**Calculated formation energy and lattice parameter a for crystals of space group R3m that contain lead**

For 9 crystals of space group R3m that contain lead, we calculated the formation energy and lattice parameter a with PBE, using SIESTA 5.4.2. The results are collected in the table that follows.

```
crystal	formation energy (eV/atom)	a (Å)
GePb2C	1.00	4.17
Si6GePb3	0.36	4.22
Ge2Sn3Pb9	0.21	4.81
ZnPbAsP	0.08	4.25
Li4CdRh2Pb	-0.26	4.51
Li4ZnRh2Pb	-0.29	4.40
Li4HgRh2Pb	-0.35	4.50
SnPb6Te6Se	-0.44	4.61
ZrTiPb2O6	-2.53	5.77
```

The largest lattice parameter a belongs to ZrTiPb2O6 (5.77 Å), while GePb2C has the smallest (4.17 Å). The lattice parameter a and the formation energy are broadly linked in an inverse way, in that crystals with a larger lattice parameter a mostly show a lower formation energy. Compare Ge2Sn3Pb9 and Li4ZnRh2Pb: the lattice parameter a is larger for Ge2Sn3Pb9 (4.81 Å, against 4.40 Å), while the formation energy is higher (0.21 eV/atom, against −0.29 eV/atom).